The table below lists the mean nearest-neighbour distance and density of 9 crystals of three elements, as calculated with vdW-DF2 in SIESTA. The column of mean atomic masses was derived from the formulas, not from the calculations.

| crystal | structure | mean nearest-neighbour distance (Å) | mean atomic mass (u) | density (g/cm³) |
|---|---|---|---|---|
| WSiO5 | I4mm | 1.748 | 42 | 4.466 |
| In2Si2O7 | C2/m | 1.758 | 36 | 4.613 |
| LiTaO3 | R-3c | 2.015 | 47 | 6.945 |
| Cs2SiF6 | Fm-3m | 2.082 | 45 | 3.776 |
| GaSbN2 | P3m1 | 2.109 | 55 | 5.052 |
| CaWS4 | I4_1/a | 2.370 | 59 | 3.722 |
| SrWS4 | I4_1/a | 2.394 | 67 | 3.918 |
| TiPbCl6 | R3 | 2.471 | 58 | 3.475 |
| K7LiS4 | P-43m | 3.120 | 34 | 1.736 |

The largest mean nearest-neighbour distance in the table is found for K7LiS4, at 3.120 Å, and the smallest mean nearest-neighbour distance for WSiO5, at 1.748 Å. A tendency can be seen in the table: where the mean nearest-neighbour distance is larger, the density is usually lower. Exceptions do occur. For LiTaO3, a mean nearest-neighbour distance of 2.015 Å is found together with a density of 6.945 g/cm³, and for WSiO5, a mean nearest-neighbour distance of 1.748 Å together with a density of 4.466 g/cm³. Thus LiTaO3 has the larger mean nearest-neighbour distance, but its density is higher.